## Summary of work function and density of states near the Fermi level for films that contain nickel

The table below lists the work function and density of states near the Fermi level of 12 films that contain nickel, calculated at the r2SCAN level with VASP 6.6.1. The crystal structures were relaxed beforehand with PBEsol.

```
crystal,crystal structure,film,work function (eV),DOS within 0.2 eV of the Fermi level (states/eV per atom)
NiS(11-20),R3m,14.1 Å,5.34,0.364
CoNiPd2(110),Pmmm,8.5 Å,4.81,0.944
NiRuSi2(110),P4/mmm,8.2 Å,4.74,0.522
NiPdSi2(001),P2_1,13.9 Å,4.73,0.372
Al2CoNi(100),P2_1,9.1 Å,4.61,0.547
ZnNiTe2(10-10),P-3m1,3.7 Å,4.59,0.414
Ni2Pd2Si3Sn(010),–,"11 Å, Sn at the surface",4.56,0.360
NiSi2(111),fluorite,9.3 Å,4.54,0.270
VNi2(010),Immm,7.0 Å,4.51,1.162
CoNiO2(11-20),R-3m,8.3 Å,4.50,0.410
YNiSi3(100),Cmmm,3.9 Å,4.43,0.555
TiNiSi2(001),Pmmn,9.7 Å,3.56,0.569
```

For work function, the extremes are NiS(11-20) at 5.34 eV and TiNiSi2(001) at 3.56 eV, the former being the largest and the latter the smallest in the table. No clear trend links density of states near the Fermi level with work function across these crystals.